Calculated minimum optical phonon frequency and lattice parameter a of crystals with the cubic perovskite structure

The following table holds calculated minimum optical phonon frequency and lattice parameter a for 11 crystals with the cubic perovskite structure. The calculations used CHGNet 0.3.0 and were run in the chgnet package.

```
crystal  min. optical phonon at Γ (cm⁻¹)  a (Å)
CsPbF3                            −104.8   4.91
BaSnO3                              71.9   4.19
HfPbO3                            −137.7   4.15
SnPbO3                            −174.8   4.13
CaHfO3                             −98.5   4.10
MgHfO3                            −264.3   4.07
TaAgO3                            −101.4   4.00
SrTiO3                             −49.9   3.94
LaAlO3                              90.0   3.81
MgVO3                             −303.8   3.80
MgCrO3                            −245.5   3.76
```

In this table, the minimum optical phonon frequency and the lattice parameter a are not related in any clear way. Among the crystals, 3 contain magnesium. Their minimum optical phonon frequencies average −271.2 cm⁻¹, those of the others −63.1 cm⁻¹.

The table follows the usual convention of reporting imaginary phonon frequencies as negative values. Any such value indicates that the structure is unstable in the form considered.